**Films with (110) faces, calculated electron affinity, mean nearest-neighbour distance and ionisation energy**

For 10 films with (110) faces, electron affinity, mean nearest-neighbour distance and ionisation energy were calculated with r2SCAN using GPAW 26.7.0. The results are tabulated below.

```
crystal       crystal structure    film  electron affinity (eV)  mean nearest-neighbour distance (Å)  ionisation energy (eV)
Cs2IBr(110)              P4/mmm   9.3 Å                    1.01                               3.7698                   5.304
LiCl(110)             rock salt   7.2 Å                    1.25                               2.3918                   7.120
NaI(110)              rock salt   9.1 Å                    1.97                               3.1122                   5.960
YN(110)               rock salt  10.3 Å                    2.00                               2.2756                   2.936
CsNa2Bi(110)            Heusler   8.6 Å                    2.75                               3.4108                   2.823
BeS(110)            zinc blende  10.3 Å                    3.33                               2.0669                   6.777
CuBr(110)           zinc blende   8.1 Å                    3.60                               2.3892                   5.288
GaAs(110)           zinc blende  16.0 Å                    3.96                               2.4464                   5.181
BSb(110)            zinc blende   9.2 Å                    4.56                               2.2321                   4.878
BP(110)             zinc blende   6.4 Å                    5.09                               1.9132                   5.979
```

Of the crystals listed, Cs2IBr(110) has the largest mean nearest-neighbour distance (3.7698 Å) and BP(110) the smallest mean nearest-neighbour distance (1.9132 Å). Crystals with a larger mean nearest-neighbour distance mostly have a smaller electron affinity.

Against this tendency, CsNa2Bi(110) has a larger mean nearest-neighbour distance than LiCl(110) (3.4108 Å against 2.3918 Å) and still a larger electron affinity (2.75 eV against 1.25 eV). GaAs(110) is a further exception: its mean nearest-neighbour distance is larger than that of YN(110) (2.4464 Å against 2.2756 Å), yet its electron affinity is larger (3.96 eV against 2.00 eV).